This table collects calculated band gap and effective hole mass for 8 crystals of four elements. The method throughout is LAK, and the program is VASP 6.6.1. Before these calculations, the structures had been relaxed with another method, r2SCAN+rVV10.

| crystal | structure | band gap (eV) | hole mass (mₑ) |
|---|---|---|---|
| CdPbSeS | R3m | 1.31 | 0.6 |
| Al2B4P3N3 | Amm2 | 1.13 | 0.7 |
| WMo3Te5Se3 | Pm | 1.01 | 1.4 |
| WMo3Se3S5 | Pm | 0.96 | 0.8 |
| Al2B4As3N3 | Amm2 | 0.89 | 0.6 |
| Sn3Bi6Te11Se | Cm | 0.83 | 0.2 |
| ScPbSbBr2 | P-6m2 | 0.74 | 2.1 |
| SnBiSbTe4 | R-3m | 0.59 | 0.1 |

The effective hole mass ranges from 0.1 mₑ for SnBiSbTe4 to 2.1 mₑ for ScPbSbBr2. Sorting the table by the band gap leaves the effective hole mass without any clear pattern.